# Computed densities of states near the Fermi level across crystals that contain sulfur

Calculations with r2SCAN in the unnamed plane-wave code give the densities of states near the Fermi level shown here. The set holds 9 crystals that contain sulfur. The structures were relaxed beforehand with rVV10, a different method. The mean atomic mass is not a calculated result. It follows from the formula.

| crystal | structure | DOS within 0.2 eV of the Fermi level (states/eV per atom) | mean atomic mass (u) |
|---|---|---|---|
| SiSCl2 | C2/m | 0.19 | 32.8 |
| VSnS4 | C2/m | 0.47 | 49.6 |
| NbMoS4 | P-6m2 | 0.44 | 52.8 |
| SiSBr2 | C2/m | 0.29 | 55.0 |
| GeSb2S4 | R-3m | 0.39 | 63.5 |
| ReSnS4 | P-6m2 | 0.35 | 72.2 |
| SiSI2 | C2/m | 0.44 | 78.5 |
| Hg2SeS | Amm2 | 0.33 | 128.1 |
| HfWTe3S | P3m1 | 0.28 | 129.5 |

Density of states near the Fermi level and mean atomic mass do not follow each other in any clear way in this set. Replace one element by the next one down its group: SiSCl2 0.19 states/eV per atom, SiSBr2 0.29 states/eV per atom, SiSI2 0.44 states/eV per atom. Each step raises the density of states near the Fermi level.